Listed below are the band gap, effective electron mass, volume per atom and formation energy of 7 crystals that contain tantalum. All values were calculated with PBE using VASP.

```json
[
  {"crystal": "TaNb2VO10 (P1)", "band gap (eV)": 1.6, "electron mass (mₑ)": 1.48, "volume per atom (Å³)": 13.80, "formation energy (eV/atom)": -2.613},
  {"crystal": "Sc2TaNbO8 (P1)", "band gap (eV)": 2.6, "electron mass (mₑ)": 1.66, "volume per atom (Å³)": 11.26, "formation energy (eV/atom)": -3.075},
  {"crystal": "ScTa2GaO8 (Imm2)", "band gap (eV)": 2.4, "electron mass (mₑ)": 0.64, "volume per atom (Å³)": 11.72, "formation energy (eV/atom)": -2.777},
  {"crystal": "TaSi2AsO8 (I-4m2)", "band gap (eV)": 2.2, "electron mass (mₑ)": 0.85, "volume per atom (Å³)": 10.83, "formation energy (eV/atom)": -2.294},
  {"crystal": "LiTa2AgO6 (R3)", "band gap (eV)": 2.4, "electron mass (mₑ)": 1.02, "volume per atom (Å³)": 11.88, "formation energy (eV/atom)": -2.344},
  {"crystal": "YTaSiGeO8 (I-4m2)", "band gap (eV)": 3.4, "electron mass (mₑ)": 1.81, "volume per atom (Å³)": 11.77, "formation energy (eV/atom)": -2.656},
  {"crystal": "Ba2TaBiS6 (R-3)", "band gap (eV)": 0.9, "electron mass (mₑ)": 0.21, "volume per atom (Å³)": 26.72, "formation energy (eV/atom)": -1.233}
]
```

The largest band gap in the table is found for YTaSiGeO8 (3.4 eV), the smallest for Ba2TaBiS6 (0.9 eV). A tendency is seen for the band gap to be smaller in crystals whose formation energy is higher. TaSi2AsO8 does not follow this tendency. Compared with TaNb2VO10, it has the higher formation energy (-2.294 eV/atom against -2.613 eV/atom), but the larger band gap (2.2 eV against 1.6 eV). The formation energy of TaNb2VO10 (-2.613 eV/atom) is close to that of YTaSiGeO8 (-2.656 eV/atom), while the band gap differs markedly: 1.6 eV against 3.4 eV.